**The outward shift of the neighbours, defect formation energy and maximum shift of a host atom of point defects in crystals that contain nitrogen**

For 11 point defects in crystals that contain nitrogen, the outward shift of the neighbours, defect formation energy and maximum shift of a host atom come from calculations with PBEsol in Quantum ESPRESSO 7.5. The table collects them.

```
crystal     crystal structure                                                     defect  mean outward shift of neighbours (Å)  defect formation energy (eV)  max. shift of a host atom (Å)
ZnSnN2                    R3m                               Zn vacancy, cell of 27 atoms                                 0.177                          4.51                           0.22
ZnGeN2                   P3m1                        Zn-on-Ge antisite, cell of 36 atoms                                 0.121                          0.41                           0.12
ZrN                 rock salt                               Zr vacancy, cell of 53 atoms                                 0.081                         -0.39                           0.08
Zr3Si3N8                   R3                 N vacancy (next to 2 Si), cell of 27 atoms                                 0.078                          3.75                           0.31
Zr3Hf2N5                 C2/m                 Zr vacancy (site 1 of 2), cell of 29 atoms                                 0.076                          2.87                           0.10
La3InN                  Pm-3m                               In vacancy, cell of 39 atoms                                 0.068                          3.30                           0.07
AlGaPN                   Pmm2                        Ga-on-Al antisite, cell of 32 atoms                                 0.038                          0.99                           0.04
Zr3Hf2NbN6               P2/m  N vacancy (next to 2 Hf, 2 Nb and 2 Zr), cell of 23 atoms                                 0.037                          2.88                           0.05
ZrTi4N5                  R-3m                               Zr vacancy, cell of 39 atoms                                 0.029                          2.92                           0.07
TaNb3N4                    C2                        Nb-on-Ta antisite, cell of 32 atoms                                 0.011                          0.01                           0.01
YScN2                      Cm           Sc-on-Y antisite (site 3 of 3), cell of 36 atoms                                -0.068                         -0.36                           0.08
```

At the top of the range in maximum shift of a host atom is the N vacancy in Zr3Si3N8, with 0.31 Å. At the bottom is the Nb-on-Ta antisite in TaNb3N4, with 0.01 Å. In general, a larger maximum shift of a host atom goes with a larger outward shift of the neighbours. The Sc-on-Y antisite in YScN2 and the Ga-on-Al antisite in AlGaPN go against this. The Sc-on-Y antisite in YScN2 has a larger maximum shift of a host atom (0.08 Å against 0.04 Å), yet its outward shift of the neighbours is smaller (-0.068 Å against 0.038 Å).

The defects carry no charge. Their energies refer to the pure elements as the source and sink of atoms.